# Density, volume per atom and minimum optical phonon frequency across crystals of four elements, computed values

The table below lists the density, volume per atom and minimum optical phonon frequency of 8 crystals of four elements, all calculated with rev-vdW-DF2 in CP2K.

| crystal | structure | density (g/cm³) | volume per atom (Å³) | min. optical phonon at Γ (cm⁻¹) |
|---|---|---|---|---|
| ScInAsCl | R3m | 3.772 | 29.73 | 46.2 |
| CaYSbS | P4/mmm | 4.364 | 26.90 | 23.0 |
| BaPbAsI | Pmm2 | 4.436 | 51.13 | -31.7 |
| Al2Ga2SbAs3 | P-4m2 | 4.444 | 25.22 | -152.0 |
| In3SbAsP | Imm2 | 5.152 | 30.74 | 28.5 |
| Ga3AuAs2Se2 | P-4m2 | 6.010 | 24.66 | -104.8 |
| PtSnSe2S2 | P-3m1 | 6.616 | 22.42 | 25.5 |
| TiTaSiGe | Pmmm | 8.593 | 15.92 | 28.9 |

Among these crystals, TiTaSiGe has the smallest volume per atom, 15.92 Å³, while BaPbAsI has the largest volume per atom, 51.13 Å³. Crystals with a larger volume per atom tend to have a lower density, though this is not a strict rule.

Compare BaPbAsI with ScInAsCl. Although BaPbAsI has a larger volume per atom (51.13 Å³ versus 29.73 Å³), its density is higher (4.436 g/cm³ versus 3.772 g/cm³). BaPbAsI wins on density because its atoms are heavier on average, at 136.6 u compared with 67.5 u for ScInAsCl. The larger volume per atom of BaPbAsI does not make up for that difference. For the 5 crystals that contain arsenic, the volume per atom averages 32.30 Å³, compared with 21.75 Å³ for all the others. Negative values in the phonon frequency column are imaginary frequencies. Their presence shows that the structure, in the form given here, is not stable. Bear in mind that these calculations say nothing about whether every crystal here can be made, and some are known only on paper.